**Debye temperature, elastic constant C12 and longitudinal speed of sound across a set of crystals of three elements**

Calculated with PET-OMat-S in UPET 0.3.1, the Debye temperature, elastic constant C12 and longitudinal speed of sound of 10 crystals of three elements are collected in the table below.

\begin{tabular}{lrrrr}
\hline
crystal & structure & elastic Debye temperature (K) & C12 (GPa) & longitudinal speed of sound (km/s) \\
\hline
CrMoN2 & P6\_3/mmc & 771 & 225 & 8.612 \\
TiSiC2 & R3m & 648 & 99 & 8.706 \\
NbVC & P3m1 & 477 & 123 & 6.711 \\
AlWN2 & P3m1 & 471 & 185 & 6.314 \\
FeCo4Ni4 & I4/mmm & 467 & 65 & 5.769 \\
Mn2Re2O7 & Fd-3m & 461 & 119 & 5.982 \\
Al2NiCu & R3m & 402 & 96 & 5.707 \\
Ga4SbP3 & P6\_3mc & 353 & 41 & 5.151 \\
ScPdSb & half-Heusler & 317 & 77 & 4.898 \\
NiCuSn & I4/mmm & 314 & 101 & 4.546 \\
\hline
\end{tabular}

At 771 K, the Debye temperature of CrMoN2 is the highest in the set. That of NiCuSn, 314 K, is the lowest. In general, a higher longitudinal speed of sound goes with a higher Debye temperature in this table. An exception is TiSiC2 against CrMoN2: TiSiC2 has the higher longitudinal speed of sound of the two (8.706 km/s against 8.612 km/s), yet its Debye temperature of 648 K is lower than that of CrMoN2 (771 K).